Calculated with SCAN in VASP, the maximum atomic spin moments of 10 crystals of three elements are collected in the table below. Structures come from a prior relaxation with PBEsol. The mean atomic mass column is derived from each formula rather than computed.

```
crystal,structure,mean atomic mass (u),max. spin moment of an atom (μB)
TiMnO3,R3c,30.2,4.45
TiNbO4,P2_1/c,34.1,0.47
Ga3FeO6,R3,36.1,4.12
Mn2AlCo,F-43m,48.9,3.46
Co2SiGe,Pmn2_1,54.6,0.62
ReSnO5,Amm2,55.0,0.00
DyTaO4,P2/c,67.9,4.91
Eu2ZnAl3,R-3m,75.0,6.63
CeGa2Ag2,I4/mmm,99.1,0.87
MnPtSb,P-43m,123.9,4.13
```

Eu2ZnAl3 has the largest maximum atomic spin moment, 6.63 μB, while ReSnO5 has the smallest, 0.00 μB. The mean atomic mass and the maximum atomic spin moment vary here without an evident connection.